Calculations with PBE0@PBE in GPAW 26.7.0 have given us the electron affinity, ionisation energy and minimum direct gap of 8 films with (100) faces, which are set out in the table below. The structures used here were relaxed beforehand with PBEsol.

<table>
<tr><th>crystal</th><th>crystal structure</th><th>film</th><th>electron affinity (eV)</th><th>ionisation energy (eV)</th><th>minimum direct gap (eV)</th></tr>
<tr><td>Si3GeSn2(100)</td><td>I-4m2</td><td>4.1 Å, H-capped</td><td>2.784</td><td>5.59</td><td>2.8</td></tr>
<tr><td>GeSnO4(100)</td><td>P-42_1m</td><td>6.9 Å</td><td>5.609</td><td>9.73</td><td>4.1</td></tr>
<tr><td>GaInO3(100)</td><td>C2/m</td><td>19.1 Å</td><td>4.202</td><td>8.30</td><td>4.1</td></tr>
<tr><td>ZnCd2SeS2(100)</td><td>I-4m2</td><td>6.1 Å</td><td>3.388</td><td>6.62</td><td>3.2</td></tr>
<tr><td>KLiZnS2(100)</td><td>I-4m2</td><td>7.8 Å</td><td>2.098</td><td>6.57</td><td>4.5</td></tr>
<tr><td>SiGe(100)</td><td>I-4m2</td><td>5.9 Å, H-capped</td><td>2.634</td><td>5.41</td><td>2.8</td></tr>
<tr><td>Cs2S3(100)</td><td>Cmc2_1</td><td>7.6 Å</td><td>1.741</td><td>5.30</td><td>3.6</td></tr>
<tr><td>MgSiN2(100)</td><td>Pna2_1</td><td>7.9 Å</td><td>1.911</td><td>6.11</td><td>4.3</td></tr>
</table>

The highest ionisation energy in the table belongs to GeSnO4(100) (9.73 eV), and the lowest to Cs2S3(100) (5.30 eV). On the whole, crystals with a larger electron affinity also tend to have a higher ionisation energy, although the trend is not without exceptions.

This tendency does not hold everywhere. Si3GeSn2(100) has a larger electron affinity than KLiZnS2(100) (2.784 eV against 2.098 eV), yet its ionisation energy of 5.59 eV is lower than the 6.57 eV of KLiZnS2(100). On average, the ionisation energy is 5.70 eV among the 3 crystals that contain silicon, compared with 7.30 eV among the rest of the table.